### Results for crystals of space group R32, density, band gap and mean nearest-neighbour distance

Calculated here with PBE+D3 in CP2K 2026.2: density, band gap and mean nearest-neighbour distance of 7 crystals of space group R32, one row per crystal. The column for mean atomic mass is fixed by each formula and was not calculated.

| crystal | mean atomic mass (u) | density (g/cm³) | band gap (eV) | mean nearest-neighbour distance (Å) |
|---|---|---|---|---|
| Au5Bi | 199 | 16.9 | 0.000 | 2.85 |
| HgPbO3 | 91 | 10.0 | 0.000 | 2.24 |
| BaGeO3 | 52 | 5.7 | 0.618 | 2.11 |
| PbGeO3 | 66 | 8.0 | 0.850 | 2.07 |
| HgGeO3 | 64 | 8.7 | 0.000 | 2.02 |
| LiP2HO6 | 17 | 4.0 | 2.813 | 1.65 |
| SiO2 | 20 | 2.1 | 5.634 | 1.62 |

On the whole, density and band gap move in opposite directions. Where the density is higher, the band gap is mostly smaller. Not every pair follows the tendency. The density of PbGeO3 is higher than that of BaGeO3 (8.0 g/cm³ versus 5.7 g/cm³), while its band gap of 0.850 eV is larger than the 0.618 eV of BaGeO3. Compared with measured band gaps, those from PBE+D3 are usually smaller.